Calculations with PBE, carried out in the unnamed plane-wave code, yielded the elastic constant C11 and density of states near the Fermi level of the 10 crystals of space group R3m shown in the table.

| crystal | C11 (GPa) | DOS within 0.2 eV of the Fermi level (states/eV per atom) |
|---|---|---|
| HfAlWC | 305.21 | 0.5 |
| InBSb2 | 66.89 | 0.2 |
| TaAlWC | 314.24 | 0.7 |
| GaInBiP | 80.82 | 0.1 |
| Al2Ga2AsN3 | 206.07 | 0.2 |
| AlBSb2 | 111.00 | 0.0 |
| NaZrS2 | 117.52 | 0.4 |
| TiTa2NbC4 | 571.71 | 0.3 |
| Ti4CrFe2Ni | 266.43 | 0.7 |
| GaInSbP | 96.87 | 0.1 |

With 571.71 GPa, the elastic constant C11 of TiTa2NbC4 is the highest in the table. That of InBSb2, 66.89 GPa, is the lowest. Crystals with a higher elastic constant C11 tend to have a higher density of states near the Fermi level as well. An exception is formed by AlBSb2 and InBSb2: AlBSb2 has the higher elastic constant C11 (111.00 GPa against 66.89 GPa), yet its density of states near the Fermi level is lower (0.0 states/eV per atom against 0.2 states/eV per atom). A similar exception is presented by TiTa2NbC4 in comparison with Ti4CrFe2Ni. Although a higher elastic constant C11 is computed for TiTa2NbC4 (571.71 GPa, against 266.43 GPa for Ti4CrFe2Ni), a density of states near the Fermi level of 0.3 states/eV per atom is obtained, which is lower than the value of 0.7 states/eV per atom for Ti4CrFe2Ni.